I calculated the Fermi velocity, mean nearest-neighbour distance and density of states near the Fermi level of 15 crystals that contain silver with SCAN, using GPAW, and put the results in the table below.

```json
[
  {"crystal": "TiAlAgIr", "structure": "F-43m", "mean Fermi velocity (×10⁵ m/s)": 3.2, "mean nearest-neighbour distance (Å)": 2.69, "DOS within 0.2 eV of the Fermi level (states/eV per atom)": 0.756},
  {"crystal": "In2Ag", "structure": "C2/m", "mean Fermi velocity (×10⁵ m/s)": 11.6, "mean nearest-neighbour distance (Å)": 3.07, "DOS within 0.2 eV of the Fermi level (states/eV per atom)": 0.354},
  {"crystal": "Cu2AgSb", "structure": "F-43m", "mean Fermi velocity (×10⁵ m/s)": 6.3, "mean nearest-neighbour distance (Å)": 2.77, "DOS within 0.2 eV of the Fermi level (states/eV per atom)": 0.287},
  {"crystal": "LiAg2", "structure": "P-3m1", "mean Fermi velocity (×10⁵ m/s)": 11.6, "mean nearest-neighbour distance (Å)": 2.76, "DOS within 0.2 eV of the Fermi level (states/eV per atom)": 0.268},
  {"crystal": "Ti2CuAg", "structure": "P4mm", "mean Fermi velocity (×10⁵ m/s)": 3.8, "mean nearest-neighbour distance (Å)": 2.67, "DOS within 0.2 eV of the Fermi level (states/eV per atom)": 0.553},
  {"crystal": "AgF", "structure": "rock salt", "mean Fermi velocity (×10⁵ m/s)": 1.6, "mean nearest-neighbour distance (Å)": 2.46, "DOS within 0.2 eV of the Fermi level (states/eV per atom)": 0.530},
  {"crystal": "CdAg2Ge", "structure": "Heusler", "mean Fermi velocity (×10⁵ m/s)": 9.3, "mean nearest-neighbour distance (Å)": 2.88, "DOS within 0.2 eV of the Fermi level (states/eV per atom)": 0.313},
  {"crystal": "ZnAg2Ge", "structure": "Heusler", "mean Fermi velocity (×10⁵ m/s)": 9.7, "mean nearest-neighbour distance (Å)": 2.79, "DOS within 0.2 eV of the Fermi level (states/eV per atom)": 0.297},
  {"crystal": "CdAg", "structure": "CsCl type", "mean Fermi velocity (×10⁵ m/s)": 15.1, "mean nearest-neighbour distance (Å)": 2.88, "DOS within 0.2 eV of the Fermi level (states/eV per atom)": 0.242},
  {"crystal": "AlAg", "structure": "CsCl type", "mean Fermi velocity (×10⁵ m/s)": 8.6, "mean nearest-neighbour distance (Å)": 2.75, "DOS within 0.2 eV of the Fermi level (states/eV per atom)": 0.412},
  {"crystal": "Cd2AgAu", "structure": "Heusler", "mean Fermi velocity (×10⁵ m/s)": 14.9, "mean nearest-neighbour distance (Å)": 2.88, "DOS within 0.2 eV of the Fermi level (states/eV per atom)": 0.239},
  {"crystal": "Cd2AgRh", "structure": "Heusler", "mean Fermi velocity (×10⁵ m/s)": 7.6, "mean nearest-neighbour distance (Å)": 2.81, "DOS within 0.2 eV of the Fermi level (states/eV per atom)": 0.431},
  {"crystal": "LiAg2Ge", "structure": "Heusler", "mean Fermi velocity (×10⁵ m/s)": 11.2, "mean nearest-neighbour distance (Å)": 2.74, "DOS within 0.2 eV of the Fermi level (states/eV per atom)": 0.229},
  {"crystal": "MgAg", "structure": "CsCl type", "mean Fermi velocity (×10⁵ m/s)": 13.3, "mean nearest-neighbour distance (Å)": 2.84, "DOS within 0.2 eV of the Fermi level (states/eV per atom)": 0.263},
  {"crystal": "ZrCu2Ag", "structure": "Heusler", "mean Fermi velocity (×10⁵ m/s)": 4.4, "mean nearest-neighbour distance (Å)": 2.71, "DOS within 0.2 eV of the Fermi level (states/eV per atom)": 0.655}
]
```

Of all the entries, In2Ag comes out with the largest mean nearest-neighbour distance (3.07 Å), while the smallest mean nearest-neighbour distance belongs to AgF (2.46 Å). Crystals with a higher Fermi velocity mostly have a larger mean nearest-neighbour distance as well, though not in every case. One case that doesn't fit is LiAg2Ge compared with Cd2AgRh. The Fermi velocity of LiAg2Ge is 11.2 ×10⁵ m/s and that of Cd2AgRh is 7.6 ×10⁵ m/s, but the mean nearest-neighbour distance of LiAg2Ge (2.74 Å) is smaller than the 2.81 Å of Cd2AgRh.